**Mean nearest-neighbour distance and density for a set of crystals that contain hafnium**

We calculated the mean nearest-neighbour distance and density for 9 crystals that contain hafnium and collected the results in the table below. The method was LDA, and the program was SIESTA.

| crystal | structure | mean nearest-neighbour distance (Å) | density (g/cm³) |
|---|---|---|---|
| HfSe2 | CdI2 type | 2.64 | 8.0 |
| HfTiSi3Ge | C2 | 2.58 | 7.1 |
| ZrHfO4 | Pban | 2.05 | 8.6 |
| ZrHfS4 | P4/nbm | 2.48 | 5.6 |
| Mg2HfO4 | Imma | 2.02 | 6.0 |
| Hf2Se3S | P3m1 | 2.60 | 7.7 |
| HfTiO4 | P2_12_12 | 1.93 | 7.4 |
| HfTi2VO8 | P2 | 1.91 | 5.5 |
| ZrHf | WC type | 3.09 | 10.6 |

As a rule, a higher density went along with a larger mean nearest-neighbour distance in this table. The rule was a tendency, and it had exceptions. Not all crystals followed this. Compared with ZrHfS4, HfTiO4 had a higher density, 7.4 g/cm³ against 5.6 g/cm³, and still a smaller mean nearest-neighbour distance, 1.93 Å against 2.48 Å.

The tendency did not hold for ZrHfO4 and HfTiSi3Ge either. Although ZrHfO4 had a higher density (8.6 g/cm³, compared with 7.1 g/cm³ for HfTiSi3Ge), its mean nearest-neighbour distance (2.05 Å) was smaller than that of HfTiSi3Ge (2.58 Å). Looking down the density column, we found the largest value for ZrHf (10.6 g/cm³) and the smallest for HfTi2VO8 (5.5 g/cm³).